Table of minimum optical phonon frequency and mean nearest-neighbour distance for crystals that contain lithium

This table lists the minimum optical phonon frequency and mean nearest-neighbour distance of 10 crystals that contain lithium. All values were calculated with PET-OMat-S in UPET 0.3.1.

```
crystal     structure  min. optical phonon at Γ (cm⁻¹)  mean nearest-neighbour distance (Å)
LiGeBO4           I-4                           222.73                               1.6029
Li3NiC4          Immm                           203.34                               1.7387
LiPd          WC type                           175.71                               2.6384
Li2FeCoAs2      P-4m2                           141.97                               2.4568
LiZnPS4           I-4                            82.44                               2.1612
LiY2MgNi         Cmmm                            58.26                               2.7947
LiIn3Pt2          R3m                            41.47                               2.7194
Li2HfNiS4        P2/m                           −81.10                               2.4021
Li6MnO4        P6_3mc                          −172.09                               1.9185
Li2VSbO6         P4/m                          −451.76                               1.9911
```

LiY2MgNi has the largest mean nearest-neighbour distance in the table, at 2.7947 Å. LiGeBO4 has the smallest mean nearest-neighbour distance, at 1.6029 Å. The minimum optical phonon frequency and the mean nearest-neighbour distance do not follow each other in any clear way in this set. How should we read a negative phonon frequency? By convention it marks an imaginary frequency. So a negative entry in this table means the structure is unstable in its present form.